The lattice parameter a and lattice parameter b tabulated here were calculated for 9 crystals of space group Aem2 that contain selenium. The calculations used MACE-MPA-0 and were run in MACE 0.3.16.

```
crystal,a (Å),b (Å)
MgSnSeC,7.66,7.6764
GaInCu2Se4,8.15,8.1760
ZnIn2Se4,8.21,8.2299
MgAg2GeSe4,8.42,8.8248
In2CdSe4,8.47,8.4827
AlInAg2Se4,8.64,8.6769
In2CdTe2Se2,8.70,8.9275
Mg2ZnHgTe3Se,9.06,9.0076
CsErSe3S,9.07,8.7142
```

The lattice parameter b and the lattice parameter a broadly rise together: entries whose lattice parameter b is larger mostly have a lattice parameter a that is larger too. One departure from the trend involves MgAg2GeSe4 and AlInAg2Se4. The lattice parameter b is 8.8248 Å for MgAg2GeSe4 and 8.6769 Å for AlInAg2Se4, whereas the lattice parameter a is 8.42 Å and 8.64 Å respectively, so the lattice parameter a of MgAg2GeSe4 is smaller despite its larger lattice parameter b. The lattice parameter b ranges from 7.6764 Å for MgSnSeC up to 9.0076 Å for Mg2ZnHgTe3Se.